The following table gives calculated values of effective hole mass and effective electron mass for 13 crystals that contain silicon. All calculations used GLLB-SC and were run in GPAW. All structures had been relaxed with PBE before these calculations were made.

\begin{tabular}{lrrr}
\hline
crystal & structure & hole mass (mₑ) & electron mass (mₑ) \\
\hline
HfSiGe2N4O2 & P1 & 4.19 & 0.44 \\
Si2SnO6 & C222 & 2.23 & 0.71 \\
Zr2SiGeO8 & I-4 & 1.86 & 1.53 \\
Si3Ge3N8 & Pm & 1.47 & 0.36 \\
HfSi5N8 & Pm & 1.37 & 0.92 \\
Si5GeN8 & Pm & 1.17 & 0.43 \\
HfSi4C5 & Cm & 0.96 & 0.54 \\
TiSiC2 & P6\_3mc & 0.92 & 0.47 \\
Si3Ge3N8 & R-3m & 0.81 & 0.35 \\
Zn2SiGeN4 & Pc & 0.69 & 0.25 \\
Si9SnC2 & P3 & 0.34 & 0.30 \\
Si3Ge3SnC & Cm & 0.18 & 0.25 \\
Si7GeSn2 & Cm & 0.18 & 0.27 \\
\hline
\end{tabular}

The mean effective electron mass is 0.89 mₑ over the 3 crystals that contain oxygen and 0.41 mₑ over the rest. The effective hole mass and the effective electron mass tend to rise together: where the effective hole mass is larger, the effective electron mass is usually larger too. The trend does not hold for every pair. HfSiGe2N4O2 has the larger effective hole mass (4.19 mₑ against 1.37 mₑ), yet its effective electron mass is smaller than that of HfSi5N8 (0.44 mₑ against 0.92 mₑ).